For 6 crystals that contain rubidium, the elastic constant C11, band gap, bulk modulus and elastic constant C44 were calculated with PBE+D3, using CP2K, and the results are collected in the following table.

```
crystal	structure	C11 (GPa)	band gap (eV)	bulk modulus (GPa)	C44 (GPa)
CsRbCl2	R-3m	19.68	4.71	11.8	9.2
CsRbBr2	R-3m	17.05	4.10	10.3	8.3
Rb2IBr	P4/mmm	30.33	3.09	12.9	4.5
RbCl	rock salt	30.01	4.74	12.9	4.8
RbC8	P6/mmm	585.79	0.00	93.1	3.9
CsRbH2	R-3m	19.16	2.50	9.6	8.7
```

Crystals with a higher bulk modulus are generally found to have a higher elastic constant C11 as well, although the trend is not followed in every case. The trend does not hold for CsRbBr2 and CsRbH2: although CsRbBr2 has the higher bulk modulus of the two (10.3 GPa against 9.6 GPa), its elastic constant C11 of 17.05 GPa is lower than the 19.16 GPa of CsRbH2. A mean bulk modulus of 10.6 GPa is obtained for the 3 crystals that contain caesium, and one of 39.6 GPa for the rest.